Lattice parameter b and mean nearest-neighbour distance of crystals of space group Fmm2 that contain chlorine

The table below lists the lattice parameter b and mean nearest-neighbour distance of 7 crystals of space group Fmm2 that contain chlorine, all calculated with PBE in GPAW.

| crystal | b (Å) | mean nearest-neighbour distance (Å) |
|---|---|---|
| Cu3AsP2Cl2 | 8.0604 | 2.32 |
| Na3VAs2Cl2 | 9.3244 | 2.46 |
| K2Au2I3Cl3 | 11.4959 | 2.67 |
| K2WBr3Cl3 | 10.4766 | 2.70 |
| Cs2Au2Br3Cl3 | 11.6934 | 2.72 |
| K2ReI3Cl3 | 11.2203 | 2.80 |
| Cs2AgAuI3Cl3 | 12.5134 | 2.82 |

The largest mean nearest-neighbour distance in the table belongs to Cs2AgAuI3Cl3 (2.82 Å). The smallest mean nearest-neighbour distance belongs to Cu3AsP2Cl2 (2.32 Å). A larger mean nearest-neighbour distance mostly comes with a larger lattice parameter b in this table, though not in every case. Counterexample: K2WBr3Cl3, mean nearest-neighbour distance 2.70 Å, lattice parameter b 10.4766 Å, against K2Au2I3Cl3, mean nearest-neighbour distance 2.67 Å, lattice parameter b 11.4959 Å. The mean nearest-neighbour distance is larger for K2WBr3Cl3, the lattice parameter b smaller.